# Density of states near the Fermi level and Fermi velocity calculated for crystals that contain platinum

Below are the calculated density of states near the Fermi level and Fermi velocity of 19 crystals that contain platinum. All values come from WC calculations in GPAW 26.7.0.

```json
[
  {"crystal": "NiPt", "structure": "P4/mmm", "DOS within 0.2 eV of the Fermi level (states/eV per atom)": 1.97, "mean Fermi velocity (×10⁵ m/s)": 2.8},
  {"crystal": "PdPt2", "structure": "P-3m1", "DOS within 0.2 eV of the Fermi level (states/eV per atom)": 1.90, "mean Fermi velocity (×10⁵ m/s)": 3.5},
  {"crystal": "PtRh", "structure": "P4/nmm", "DOS within 0.2 eV of the Fermi level (states/eV per atom)": 1.69, "mean Fermi velocity (×10⁵ m/s)": 3.4},
  {"crystal": "Ni3Pt", "structure": "Cu3Au type", "DOS within 0.2 eV of the Fermi level (states/eV per atom)": 1.61, "mean Fermi velocity (×10⁵ m/s)": 2.6},
  {"crystal": "TaPt", "structure": "CsCl type", "DOS within 0.2 eV of the Fermi level (states/eV per atom)": 1.35, "mean Fermi velocity (×10⁵ m/s)": 4.5},
  {"crystal": "FeNiPt2", "structure": "P4/mmm", "DOS within 0.2 eV of the Fermi level (states/eV per atom)": 1.17, "mean Fermi velocity (×10⁵ m/s)": 3.3},
  {"crystal": "TaPtSi", "structure": "half-Heusler", "DOS within 0.2 eV of the Fermi level (states/eV per atom)": 1.16, "mean Fermi velocity (×10⁵ m/s)": 2.7},
  {"crystal": "FeNiPdPt", "structure": "Pmmm", "DOS within 0.2 eV of the Fermi level (states/eV per atom)": 0.88, "mean Fermi velocity (×10⁵ m/s)": 3.2},
  {"crystal": "MnPt3", "structure": "Cu3Au type", "DOS within 0.2 eV of the Fermi level (states/eV per atom)": 0.83, "mean Fermi velocity (×10⁵ m/s)": 3.8},
  {"crystal": "MnPtSn", "structure": "half-Heusler", "DOS within 0.2 eV of the Fermi level (states/eV per atom)": 0.61, "mean Fermi velocity (×10⁵ m/s)": 5.1},
  {"crystal": "TaAl2Pt", "structure": "I4/mmm", "DOS within 0.2 eV of the Fermi level (states/eV per atom)": 0.58, "mean Fermi velocity (×10⁵ m/s)": 3.6},
  {"crystal": "NbCo2Pt", "structure": "P4/mmm", "DOS within 0.2 eV of the Fermi level (states/eV per atom)": 0.54, "mean Fermi velocity (×10⁵ m/s)": 3.0},
  {"crystal": "PtGeTeS", "structure": "R3m", "DOS within 0.2 eV of the Fermi level (states/eV per atom)": 0.51, "mean Fermi velocity (×10⁵ m/s)": 8.4},
  {"crystal": "PtBi", "structure": "NiAs type", "DOS within 0.2 eV of the Fermi level (states/eV per atom)": 0.46, "mean Fermi velocity (×10⁵ m/s)": 9.2},
  {"crystal": "BeGaPt2", "structure": "Heusler", "DOS within 0.2 eV of the Fermi level (states/eV per atom)": 0.46, "mean Fermi velocity (×10⁵ m/s)": 7.3},
  {"crystal": "AgPt", "structure": "WC type", "DOS within 0.2 eV of the Fermi level (states/eV per atom)": 0.40, "mean Fermi velocity (×10⁵ m/s)": 8.6},
  {"crystal": "InCuAgPt", "structure": "Pmmm", "DOS within 0.2 eV of the Fermi level (states/eV per atom)": 0.39, "mean Fermi velocity (×10⁵ m/s)": 7.5},
  {"crystal": "Mg2PdPt", "structure": "Heusler", "DOS within 0.2 eV of the Fermi level (states/eV per atom)": 0.37, "mean Fermi velocity (×10⁵ m/s)": 7.7},
  {"crystal": "Cu3Pt", "structure": "Pmmm", "DOS within 0.2 eV of the Fermi level (states/eV per atom)": 0.35, "mean Fermi velocity (×10⁵ m/s)": 7.0}
]
```

The density of states near the Fermi level and the Fermi velocity tend to run in opposite directions: a higher density of states near the Fermi level usually comes with a lower Fermi velocity. The tendency fails for TaPt and NbCo2Pt. Although TaPt has the higher density of states near the Fermi level, 1.35 states/eV per atom against 0.54 states/eV per atom, its Fermi velocity of 4.5 ×10⁵ m/s is higher than the 3.0 ×10⁵ m/s of NbCo2Pt. Crystals that contain nickel, 4 in this table, reach a mean Fermi velocity of 3.0 ×10⁵ m/s. The remaining crystals have a mean of 5.7 ×10⁵ m/s. The Fermi velocity ranges from 2.6 ×10⁵ m/s for Ni3Pt to 9.2 ×10⁵ m/s for PtBi.

These calculations do not show whether all of these crystals can be made, and some exist only on paper.